### Numerical experiment: Debye temperature, longitudinal speed of sound, lattice parameter a and Poisson's ratio of crystals of space group Pm that contain platinum

SevenNet-l3i5 calculations in SevenNet supplied the Debye temperature, longitudinal speed of sound, lattice parameter a and Poisson's ratio of the 7 crystals of space group Pm that contain platinum in the following table.

```
crystal       elastic Debye temperature (K)  longitudinal speed of sound (km/s)  a (Å)  Poisson's ratio
NiPt3Si2Ge2                             221                               4.138   5.58             0.41
PdPtSiGe                                222                               4.151   5.80             0.40
NiPt4W2Si5                              249                               4.404   5.47             0.40
CoPdPt2Si4                              272                               4.658   5.48             0.39
CoNiPt2Si4                              320                               5.014   5.31             0.37
CoPd2PtSi4                              308                               5.129   5.51             0.38
MnAl5Co2NiPt                            389                               5.838   6.59             0.36
```

As far as this table goes, the Debye temperature does not follow the lattice parameter a in any clear way.